Calculated band gap, density and effective electron mass of crystals that contain selenium

The table lists the band gap, density and effective electron mass of 8 crystals that contain selenium, calculated with HSE06 in VASP. The formula, not the calculation, gives the mean atomic mass.

| crystal | structure | band gap (eV) | density (g/cm³) | electron mass (mₑ) | mean atomic mass (u) |
|---|---|---|---|---|---|
| Li3NbTe3Se | R3m | 2.32 | 3.414 | 1.3 | 72 |
| GeSe2 | P4_12_12 | 2.05 | 4.508 | 0.6 | 77 |
| InCdAgSiSe4 | I-4 | 1.04 | 4.869 | 0.4 | 85 |
| SrSe | CsCl type | 2.18 | 5.039 | 0.4 | 83 |
| Hg3PbSe4 | P-43m | 0.79 | 7.284 | 0.3 | 141 |
| Na4TiZn2SnSe6S2 | Cm | 1.63 | 3.846 | 0.3 | 58 |
| NaMg2AlSe4 | I-42m | 3.56 | 3.261 | 0.2 | 52 |
| Al2AgAsSe2 | I-4m2 | 1.89 | 4.520 | 0.2 | 66 |

The density ranges from 3.261 g/cm³ for NaMg2AlSe4 to 7.284 g/cm³ for Hg3PbSe4. A higher density tends to go with a higher mean atomic mass. The tendency fails for SrSe compared with InCdAgSiSe4: density 5.039 g/cm³ against 4.869 g/cm³, yet mean atomic mass 83 u against 85 u, so its mean atomic mass is lower despite its higher density. Density is mean atomic mass over volume per atom. For InCdAgSiSe4 the volume per atom is 29.0 Å³, for SrSe only 27.5 Å³, so InCdAgSiSe4 is less dense despite its heavier atoms.